Here are 7 crystals of space group C2 with their band gap and mean nearest-neighbour distance. The values come from r2SCAN+D3(BJ) calculations run in GPAW. The mean atomic mass doesn't come out of the calculations at all. It is fixed by the formula.

\begin{tabular}{lrrr}
\hline
crystal & band gap (eV) & mean nearest-neighbour distance (Å) & mean atomic mass (u) \\
\hline
TeSe2 & 0.76 & 2.48 & 95.2 \\
Ta2I2F11 & 0.00 & 2.00 & 55.0 \\
Sb2I2F11 & 0.00 & 1.98 & 47.1 \\
Te2Se & 0.52 & 2.64 & 111.4 \\
Te5Se & 0.40 & 2.73 & 119.5 \\
Si3GeC2O4 & 2.97 & 1.72 & 24.5 \\
ZrTiI8 & 1.30 & 2.72 & 115.4 \\
\hline
\end{tabular}

Every crystal holds the same position whether you sort by mean nearest-neighbour distance or by mean atomic mass. Te5Se has the largest mean nearest-neighbour distance in the table (2.73 Å), and Si3GeC2O4 has the smallest mean nearest-neighbour distance (1.72 Å).